**Calculated mean nearest-neighbour distance, lattice parameter b, lattice parameter c and density of crystals of space group C2 that contain fluorine**

The following table gives calculated values for the mean nearest-neighbour distance, lattice parameter b, lattice parameter c and density of 8 crystals of space group C2 that contain fluorine. The calculations were carried out in VASP with r2SCAN.

| crystal | mean nearest-neighbour distance (Å) | b (Å) | c (Å) | density (g/cm³) |
|---|---|---|---|---|
| Al4N3F3 | 1.86 | 4.58 | 5.208 | 3.568 |
| MgZnCo2F10 | 1.90 | 6.10 | 7.278 | 3.944 |
| MgZnFe2F10 | 1.92 | 6.10 | 7.438 | 3.784 |
| MgV2ZnF10 | 1.92 | 6.11 | 7.435 | 3.664 |
| Sc2In2N3F3 | 2.09 | 5.19 | 5.843 | 5.104 |
| Sc2In2P3F3 | 2.26 | 5.94 | 6.817 | 3.830 |
| Sc2In2As3F3 | 2.31 | 6.06 | 7.063 | 4.549 |
| Sc2In2Sb3F3 | 2.42 | 6.36 | 7.581 | 4.807 |

The mean nearest-neighbour distance ranges from 1.86 Å for Al4N3F3 to 2.42 Å for Sc2In2Sb3F3. When we compare density and mean nearest-neighbour distance, we find that the two tend to rise together: a higher density mostly goes with a larger mean nearest-neighbour distance. The tendency does not hold for every pair. Compare Sc2In2N3F3 and Sc2In2As3F3: Sc2In2N3F3 has the higher density (5.104 g/cm³ against 4.549 g/cm³), while its mean nearest-neighbour distance is smaller (2.09 Å against 2.31 Å). The series Sc2In2N3F3 2.09 Å, Sc2In2P3F3 2.26 Å, Sc2In2As3F3 2.31 Å, Sc2In2Sb3F3 2.42 Å is instructive. Only one element changes, moving down a group of the periodic table, and the mean nearest-neighbour distance rises at every step.